### Table of distance to the site's neighbours and change in volume per atom for point defects in crystals that contain platinum

For 17 point defects in crystals that contain platinum, we calculated the distance to the site's neighbours and change in volume per atom with r2SCAN, using the unnamed plane-wave code, and collect the results in the following table.

```
crystal	crystal structure	defect	mean distance to neighbours (Å)	change in volume (%)
Ti2Pt2SiGe	P-4m2	Au-doped, cell of 48 atoms	2.604	0.4
Pd2PtIrSi4	Pm	25% Cd	2.768	3.6
Al3CuPt	P3m1	Fe-doped, +2% biaxial strain in the (0001) plane, cell of 45 atoms	2.584	-0.4
AlPt3	I4/mcm	Au-doped, cell of 32 atoms	2.794	0.5
Nb3Pt	Pm-3n	12.5% Ni	2.844	-0.6
YScPt2Bi2	P-4m2	Sn-doped, cell of 24 atoms	2.750	-0.5
Pt2Ge	P-62m	8.33% Pd	2.729	-0.4
PdPtSi2	P2_1/m	6.25% Ge, −3% biaxial strain in the (010) plane	2.633	0.5
AlCuPt2	P4/mmm	Ni-doped, cell of 32 atoms	2.681	-0.2
PtSi	Pnma	Pd-doped, cell of 32 atoms	2.670	-0.1
Cs2PtI6	Fm-3m	Fe-doped, cell of 36 atoms	2.791	-0.8
In2Pt	antifluorite	Al-doped, cell of 24 atoms	2.853	1.3
CoPtO2	R-3m	25% Ni	1.952	1.0
Ti2PdPt9	P4/mmm	Ni-doped, cell of 24 atoms	2.738	-1.1
Cu3Pt	Cu3Au type	Co-doped, cell of 32 atoms	2.564	-0.8
Pt2Si	I4/mmm	Mn-doped, cell of 24 atoms	2.638	-1.7
Hf2AlPt2Sb	I-42d	Ta-doped, cell of 24 atoms	2.939	-0.6
```

At the two ends of the range in distance to the site's neighbours are Ta-doped Hf2AlPt2Sb, with 2.939 Å, and CoPtO2 with 25% Ni, with 1.952 Å. We find no clear connection between the change in volume per atom and the distance to the site's neighbours for these crystals.